### Density and volume per atom across elemental crystals

For 8 elemental crystals, the density and volume per atom below were calculated with B86bPBE in ABACUS.

| crystal | density (g/cm³) | volume per atom (Å³) |
|---|---|---|
| Pt (fcc) | 20.5 | 15.77 |
| W (bcc) | 18.8 | 16.23 |
| Pd (fcc) | 11.4 | 15.44 |
| Pb (fcc) | 10.6 | 32.60 |
| Ge (I4_1/amd) | 6.2 | 19.53 |
| Ge (diamond) | 5.0 | 24.12 |
| C (diamond) | 3.5 | 5.72 |
| Li (bcc) | 0.6 | 20.37 |

There is no evident relation between density and volume per atom in these data. The workflow computes density as the mean atomic mass in u divided by the volume per atom in Å³, multiplied by 1.6605 to obtain g/cm³.